### Computed outward shift of the neighbours and maximum shift of a host atom of point defects in crystals that contain oxygen

We calculated outward shift of the neighbours and maximum shift of a host atom for 14 point defects in crystals that contain oxygen. The method was PBEsol. The program was the unnamed code. The results are listed below.

```
crystal     crystal structure                                             defect  mean outward shift of neighbours (Å)  max. shift of a host atom (Å)
Al3GaO6                    Cm  Ga-on-Al antisite (site 3 of 3), cell of 30 atoms                                 0.060                          0.070
AlIn2Cu3O6               C2/m  Al-on-Cu antisite (4-fold site), cell of 36 atoms                                -0.018                          0.098
TiAlO3                    R3c                        O vacancy, cell of 39 atoms                                -0.129                          0.317
Mn2ZnO6                 P-31m                       Mn vacancy, cell of 26 atoms                                 0.118                          0.293
AuO                      C2/c                        O vacancy, cell of 31 atoms                                -0.282                          0.560
NaV3O8                 P2_1/m          O vacancy (site 1 of 8), cell of 47 atoms                                 0.029                          0.247
ZrHf3O8                  Pmm2  Zr-on-Hf antisite (site 1 of 2), cell of 48 atoms                                 0.009                          0.009
Mg4SiGeO8                 I-4                       Mg vacancy, cell of 27 atoms                                 0.233                          0.386
InFe3O6                    R3         Fe vacancy (site 1 of 3), cell of 39 atoms                                 0.128                          0.296
Ca2CuBr2O2                  –                Br vacancy, sheet, cell of 27 atoms                                 0.085                          0.143
LiRuBi2O6              P2_1/c                Bi-on-Li antisite, cell of 40 atoms                                 0.094                          0.212
Zn5CdO6                  P3m1                       Cd vacancy, cell of 47 atoms                                 0.086                          0.974
Mg5Cd2O7                 C2/m          O vacancy (site 4 of 4), cell of 41 atoms                                -0.078                          0.731
Sr3Ir2O7                 Ccce          O vacancy (site 1 of 3), cell of 47 atoms                                -0.316                          0.316
```

The maximum shift of a host atom ranges from 0.009 Å for the Zr-on-Hf antisite in ZrHf3O8 to 0.974 Å for the Cd vacancy in Zn5CdO6. No clear trend links outward shift of the neighbours and maximum shift of a host atom in these data. The Br vacancy in Ca2CuBr2O2 and the Cd vacancy in Zn5CdO6 have nearly the same outward shift of the neighbours, 0.085 Å and 0.086 Å. Their maximum shifts of a host atom differ clearly, at 0.143 Å and 0.974 Å.